**Computed surface energy and mean nearest-neighbour distance of films with (0001) faces**

The table below lists surface energy and mean nearest-neighbour distance for 10 films with (0001) faces, all calculated with PET-OMAD-S in UPET 0.3.1.

| crystal | crystal structure | film | surface energy (J/m²) | mean nearest-neighbour distance (Å) |
|---|---|---|---|---|
| K(0001) | hcp | 11.7 Å | 0.1 | 4.63 |
| Sb(0001) | R-3m | 14.7 Å | 0.3 | 2.91 |
| Ag(0001) | P6_3/mmc | 16.3 Å | 1.0 | 2.86 |
| RbMo3Te3(0001) | P6_3/m | 9.1 Å | 0.8 | 2.81 |
| Ti(0001) | hcp | 11.5 Å | 1.9 | 2.77 |
| Mg3Au(0001) | P6_3/mmc | 12.9 Å | 0.9 | 2.74 |
| Pt2Sn3(0001) | P6_3/mmc | 6.5 Å | 0.8 | 2.70 |
| In3Ni2(0001) | P-3m1 | 10.7 Å | 1.2 | 2.62 |
| GaMoSi(0001) | P3_212 | 6.6 Å | 2.2 | 2.54 |
| Al2O3(0001) | P3_121 | 5.5 Å | 1.5 | 1.70 |

The surface energy and the mean nearest-neighbour distance tend to move in opposite directions: where the surface energy is higher, the mean nearest-neighbour distance is mostly smaller. The tendency does not hold for Ag(0001) and Pt2Sn3(0001). The surface energy is 1.0 J/m² for Ag(0001) and 0.8 J/m² for Pt2Sn3(0001), while the mean nearest-neighbour distance is 2.86 Å and 2.70 Å respectively, so the mean nearest-neighbour distance of Ag(0001) is larger. Likewise, when we compare Ti(0001) with In3Ni2(0001), we see a higher surface energy for Ti(0001) (1.9 J/m² vs. 1.2 J/m²) together with a larger mean nearest-neighbour distance (2.77 Å vs. 2.62 Å). Looking at the surface energy, GaMoSi(0001) sits at the top with 2.2 J/m², while K(0001) is at the bottom with 0.1 J/m².